**Table: density of states near the Fermi level and net spin moment per atom for films with (110) faces**

This table holds the density of states near the Fermi level and net spin moment per atom for 7 films with (110) faces. None of it is measured: the numbers were computed with PBEsol, using VASP 6.6.1.

```
crystal        crystal structure   film  DOS within 0.2 eV of the Fermi level (states/eV per atom)  net moment per atom (μB)
Al2CoIr(110)              P4/mmm  6.2 Å                                                      0.696                     0.000
NiCu(110)                   C2/m  7.1 Å                                                      1.207                     0.201
FeNi3B2(110)                Fmm2  7.2 Å                                                      0.847                     0.418
Ni(110)                      fcc  8.6 Å                                                      1.840                     0.671
TaMn2Al(110)             Heusler  4.2 Å                                                      0.830                     0.806
AlFe2Co(110)              P4/mmm  5.8 Å                                                      1.095                     1.520
MnFeNiPd(110)               P4mm  3.8 Å                                                      0.906                     2.024
```

In this table, the density of states near the Fermi level and the net spin moment per atom show no clear relation to each other. The highest density of states near the Fermi level belongs to Ni(110), with 1.840 states/eV per atom, and the lowest density of states near the Fermi level to Al2CoIr(110), with 0.696 states/eV per atom. The mean density of states near the Fermi level is 1.200 states/eV per atom among the 4 crystals that contain nickel and 0.874 states/eV per atom among the rest.